Density and mean nearest-neighbour distance across crystals that contain gold

We look at 16 crystals that contain gold. Their density and mean nearest-neighbour distance were calculated with PBEsol. The code was VASP. Mean atomic mass comes from the formula alone. No calculation is needed.

\begin{tabular}{lrrr}
\hline
crystal & density (g/cm³) & mean atomic mass (u) & mean nearest-neighbour distance (Å) \\
\hline
Li2CuAuO2 (Fmmm) & 7.01 & 51.1 & 1.914 \\
TiAu2CO (Amm2) & 10.41 & 94.0 & 1.981 \\
AlGaAu6F12 (R-3m) & 8.99 & 75.3 & 2.035 \\
KLaAu4O8 (I-4) & 9.27 & 78.1 & 2.086 \\
NiAuSi4 (P4/mmm) & 6.64 & 61.3 & 2.399 \\
Fe2CoAu (Pmmm) & 12.12 & 91.9 & 2.447 \\
Ca4InAuN2 (Amm2) & 5.09 & 62.5 & 2.468 \\
NbAu3Te3Se (R3m) & 8.24 & 143.2 & 2.594 \\
AgAuBr2 (R3m) & 6.79 & 116.2 & 2.614 \\
InAgAuPd3 (P3m1) & 12.74 & 123.2 & 2.733 \\
HfTi3ZnAu (Cm) & 9.54 & 97.4 & 2.764 \\
Li2AuSb (F-43m) & 8.02 & 83.2 & 2.818 \\
In2Au3Sb (C2/m) & 12.40 & 157.1 & 2.843 \\
Zr5AuSn3 (P6\_3/mcm) & 8.78 & 112.1 & 2.886 \\
LaAu3 (P6\_3/mmc) & 14.03 & 182.5 & 2.961 \\
Ba3Au2 (R-3) & 7.33 & 161.2 & 3.298 \\
\hline
\end{tabular}

The mean nearest-neighbour distance ranges from 1.914 Å for Li2CuAuO2 to 3.298 Å for Ba3Au2. Compare mean nearest-neighbour distance and mean atomic mass. In most cases, the crystal with the larger mean nearest-neighbour distance also has the higher mean atomic mass. Compare Ca4InAuN2 with TiAu2CO. Ca4InAuN2 has the larger mean nearest-neighbour distance: 2.468 Å against 1.981 Å. Its mean atomic mass is lower, though: 62.5 u against 94.0 u. Li2AuSb and In2Au3Sb have nearly the same mean nearest-neighbour distance: 2.818 Å and 2.843 Å. Their mean atomic mass differs clearly: 83.2 u against 157.1 u. Calculations of this kind leave one question open: can all these crystals be made? Some exist only on paper.